Computed transverse speed of sound, bulk modulus and Young's modulus for a set of crystals that contain iron

For 10 crystals that contain iron, the transverse speed of sound, bulk modulus and Young's modulus given below were obtained from PET-OMat-S calculations performed with UPET. The values of the mean atomic mass derive from the formula of each crystal, not from the calculations.

| crystal | structure | transverse speed of sound (km/s) | bulk modulus (GPa) | mean atomic mass (u) | Young's modulus (GPa) |
|---|---|---|---|---|---|
| MnFeNi5Ir | Pmm2 | 2.998 | 173 | 75 | 242 |
| MnFeCo2Ni2Pt2 | P4mm | 2.659 | 177 | 92 | 223 |
| FeCoNi2 | P-3m1 | 3.081 | 174 | 58 | 215 |
| FeCoNi4Pt3 | Cm | 2.542 | 120 | 104 | 212 |
| FeCo2Ni | P4mm | 3.029 | 165 | 58 | 207 |
| Fe3Co4Pd | Pm | 2.642 | 180 | 64 | 167 |
| FeRuSb4 | P2/m | 2.783 | 102 | 107 | 162 |
| Fe4C | Pm-3m | 2.535 | 200 | 47 | 131 |
| Fe8Co4Ni3Pd | Pmm2 | 2.232 | 149 | 60 | 117 |
| Ga2FeSe4 | I-42m | 2.049 | 37 | 73 | 52 |

For most of the crystals, a higher transverse speed of sound goes together with a higher Young's modulus. An exception is FeCo2Ni: its transverse speed of sound (3.029 km/s) is higher than that of MnFeCo2Ni2Pt2 (2.659 km/s), yet its Young's modulus (207 GPa) is lower than that of MnFeCo2Ni2Pt2 (223 GPa). Of all entries, MnFeNi5Ir shows the highest Young's modulus, 242 GPa, and Ga2FeSe4 the lowest, 52 GPa. The 6 crystals that contain nickel have a mean Young's modulus of 203 GPa, compared with 128 GPa for the remainder.